For 17 crystals that contain niobium, the minimum direct gaps were computed with LDA. The program used was Quantum ESPRESSO. The table summarises the results. It should be mentioned that the crystal structures were taken from an earlier relaxation with r2SCAN. Only the mean atomic mass is not a calculated quantity here, as it follows from the formula.

| crystal | structure | mean atomic mass (u) | minimum direct gap (eV) |
|---|---|---|---|
| LaNbSe4 | I4_1/a | 91.3 | 0.754 |
| NaHfNbPbO6 | F-43m | 59.8 | 2.580 |
| CsNbO3 | P4mm | 54.8 | 2.483 |
| TaNbIn2O8 | P2 | 52.6 | 3.478 |
| TaNbO5 | I4mm | 50.6 | 1.252 |
| LaNbO4 | I4_1/a | 49.3 | 4.231 |
| NaSrHfNbO6 | F-43m | 47.8 | 2.478 |
| NaCaHfNbO6 | F-43m | 43.0 | 2.488 |
| NbO2 | I4_1/a | 41.6 | 0.477 |
| YNbO4 | Cmmm | 41.0 | 2.392 |
| TaNbAl2O8 | Cm | 38.0 | 3.864 |
| Nb2O5 | Pbam | 38.0 | 2.579 |
| Nb2O5 | C2/m | 38.0 | 2.704 |
| KNbO3 | R3m | 36.0 | 3.187 |
| KNbO3 | P4mm | 36.0 | 2.422 |
| ScNb2AlO8 | C222 | 32.1 | 1.869 |
| NbAlO4 | C2/m | 30.6 | 3.791 |

Of the crystals in the table, LaNbO4 has the largest minimum direct gap, 4.231 eV, and NbO2 has the smallest, 0.477 eV. Knowing the mean atomic mass of a crystal in this table does not allow a reliable guess at its minimum direct gap. Although NbO2 and YNbO4 have almost equal mean atomic mass, 41.6 u and 41.0 u, their values of minimum direct gap are clearly different, 0.477 eV and 2.392 eV.